**Calculated net spin moment per atom and effective electron mass of crystals that contain manganese**

I ran PBEsol calculations in VASP for 7 crystals that contain manganese. The table gives the resulting net spin moment per atom and effective electron mass for each of them.

```
crystal                    net moment per atom (μB)  electron mass (mₑ)
MnAl2Te4 (Fmm2)                                 0.0               0.689
RbMnCuS2 (I-4m2)                                0.0               0.863
CsMnH3 (cubic perovskite)                       0.0               0.322
BaMnO3 (R3m)                                    0.2               2.372
Cs2MnH6 (Fm-3m)                                 0.3               2.840
MnAl4HgSe8 (F-43m)                              0.4               0.066
K2MnCdCu2S4 (P-4m2)                             0.5               2.107
```

The effective electron mass and net spin moment per atom columns show no clear relation to each other.